This table gives calculated values of static permittivity, mean nearest-neighbour distance and refractive index for 13 crystals that contain oxygen. The calculations were done with PBEsol in VASP.

| crystal | static relative permittivity | mean nearest-neighbour distance (Å) | long-wavelength refractive index |
|---|---|---|---|
| Na8SO3 (Pm-3m) | 8.4 | 2.486 | 1.86 |
| Sc2GaInO6 (Cm) | 16.1 | 1.997 | 2.15 |
| Mg3CdO4 (Amm2) | 6.7 | 1.990 | 1.87 |
| GeSnO4 (Pmma) | 13.8 | 1.930 | 2.05 |
| HfGeO4 (P2/c) | 13.7 | 1.913 | 2.05 |
| ZnGeO3 (R3c) | 18.5 | 1.900 | 2.19 |
| AlGaO3 (R32) | 12.7 | 1.897 | 1.94 |
| SiGeSn2O8 (Cmm2) | 14.4 | 1.874 | 2.08 |
| SnSiO3 (R-3) | 9.9 | 1.854 | 2.15 |
| Hf2TiSiO8 (I-4m2) | 16.5 | 1.780 | 2.12 |
| ScAsO4 (I4_1/amd) | 13.2 | 1.779 | 2.06 |
| CaMgO4 (P2_1/c) | 10.1 | 1.717 | 1.82 |
| Si3GeO8 (C2) | 4.4 | 1.633 | 1.55 |

The refractive index and the static permittivity tend to rise together in this table, although not without exception. Compared with GeSnO4, SnSiO3 has the higher refractive index (2.15 against 2.05), yet its static permittivity of 9.9 is lower than the 13.8 of GeSnO4. The highest refractive index in this table is that of ZnGeO3, 2.19, while the lowest is that of Si3GeO8, 1.55.